### Table of maximum atomic spin moment and maximum gap near the Fermi level for point defects in crystals that contain oxygen

Below are calculated values of the maximum atomic spin moment and maximum gap near the Fermi level for 12 point defects in crystals that contain oxygen. The method is r2SCAN+rVV10, and the program is the unnamed code. The crystal structures had been relaxed with r2SCAN before these calculations.

\begin{tabular}{lrrrr}
\hline
crystal & crystal structure & defect & max. spin moment of an atom (μB) & max. gap near the Fermi level (eV) \\
\hline
LiCr3O8 & Pnnm & O vacancy (site 1 of 3), cell of 47 atoms & 2.3 & 0.72 \\
MgV2O6 & Amm2 & P-doped, cell of 36 atoms & 0.3 & 0.76 \\
Ni2SiO4 & spinel & Se-doped, cell of 28 atoms & 1.7 & 0.79 \\
MnAlO3 & P-1 & Sn-doped, cell of 30 atoms & 3.9 & 0.94 \\
NiMoO4 & P2/c & F-doped, cell of 24 atoms & 1.6 & 1.09 \\
Nb2Cu3O8 & P-1 & F-doped, cell of 26 atoms & 0.7 & 1.14 \\
Na2NiO2 & Immm & Ni vacancy, cell of 34 atoms & 0.5 & 1.17 \\
LuAsO4 & I4\_1/amd & As vacancy, cell of 47 atoms & 0.3 & 2.04 \\
SiGe3O8 & C2/m & Si vacancy, cell of 47 atoms & 0.6 & 2.73 \\
Ge2SnO6 & C2/c & Ga-doped, cell of 36 atoms & 0.2 & 3.14 \\
Y2Si2O7 & P2\_1/m & Bi-doped, cell of 44 atoms & 0.2 & 3.62 \\
Lu3GaO6 & R-3 & Cd-doped, cell of 40 atoms & 0.1 & 3.88 \\
\hline
\end{tabular}

As a tendency, the maximum gap near the Fermi level is smaller in crystals whose maximum atomic spin moment is larger. This does not hold for every pair. Compare F-doped Nb2Cu3O8 with P-doped MgV2O6. The maximum atomic spin moment is larger for F-doped Nb2Cu3O8 (0.7 μB) than for P-doped MgV2O6 (0.3 μB). Still, the maximum gap near the Fermi level of F-doped Nb2Cu3O8 is larger, at 1.14 eV against 0.76 eV. Of all crystals in the table, Sn-doped MnAlO3 has the largest maximum atomic spin moment, at 3.9 μB. The smallest maximum atomic spin moment belongs to Cd-doped Lu3GaO6, at 0.1 μB.